**Table of net spin moments per atom for crystals that contain oxygen**

VASP calculations at the r2SCAN level provide the net spin moments per atom listed here for 7 crystals that contain oxygen. Relaxation of the structures had been done with PBE+U in advance. No calculation is involved in the mean atomic mass, which is taken from the formula.

| crystal | structure | mean atomic mass (u) | net moment per atom (μB) |
|---|---|---|---|
| Li3Fe2SnO6 | P-1 | 28.93 | 0.0 |
| Mg4MnO5 | P3m1 | 23.22 | 0.5 |
| La2YCr3O9 | P6_3cm | 44.45 | 0.6 |
| Mg2FeAs2O8 | P2_1/c | 29.41 | 0.3 |
| Ba5V3Mn2O15 | P-3m1 | 47.57 | 0.4 |
| SrSc2NiO5 | I4/mcm | 35.14 | 0.2 |
| MnSn2O5 | Cmcm | 46.54 | 0.0 |

Li3Fe2SnO6 and Mg2FeAs2O8 have nearly the same mean atomic mass (28.93 u and 29.41 u) but clearly different net spin moment per atom, 0.0 μB against 0.3 μB. Net spin moment per atom shows no clear dependence on mean atomic mass here.